Calculated mean nearest-neighbour distance, density and formation energy of crystals that contain carbon

This table covers 11 crystals that contain carbon. The mean nearest-neighbour distance, density and formation energy shown for each were computed with PET-MAD-S 1.6, and the runs were done in UPET 0.3.1.

| crystal | structure | mean nearest-neighbour distance (Å) | density (g/cm³) | formation energy (eV/atom) |
|---|---|---|---|---|
| Zr2HfCN2 | Cmcm | 2.2765 | 9.020 | -1.7117 |
| HfNbCN | R3m | 2.2418 | 10.679 | -1.2873 |
| HfTa2Nb2C5 | R-3m | 2.2406 | 11.441 | -0.8139 |
| HfNb2Mo2C5 | Imm2 | 2.2096 | 9.249 | -0.4668 |
| ZrW2C3 | P-3m1 | 2.2109 | 12.302 | -0.2447 |
| CaC2 | I4/mmm | 1.6947 | 2.187 | -0.1916 |
| RbC8 | P6/mmm | 1.6250 | 2.508 | -0.1408 |
| W2Si3C5 | I-4m2 | 1.9177 | 7.527 | 0.1023 |
| Si10Ge5C | P1 | 2.2311 | 3.512 | 0.1045 |
| Zn3TeC | Pmmm | 2.1919 | 6.431 | 0.2463 |
| Si4GeSn2C5 | Pm | 1.9619 | 4.915 | 0.2602 |

As a rule, the mean nearest-neighbour distance is larger where the density is higher, with some exceptions. The trend does not hold for ZrW2C3 and Zr2HfCN2. With 12.302 g/cm³ against 9.020 g/cm³, ZrW2C3 has the higher density, and still its mean nearest-neighbour distance, at 2.2109 Å, is smaller than that of Zr2HfCN2, at 2.2765 Å. Averaged over the 4 crystals that contain hafnium, the density is 10.097 g/cm³. For the rest of the table it is 5.626 g/cm³.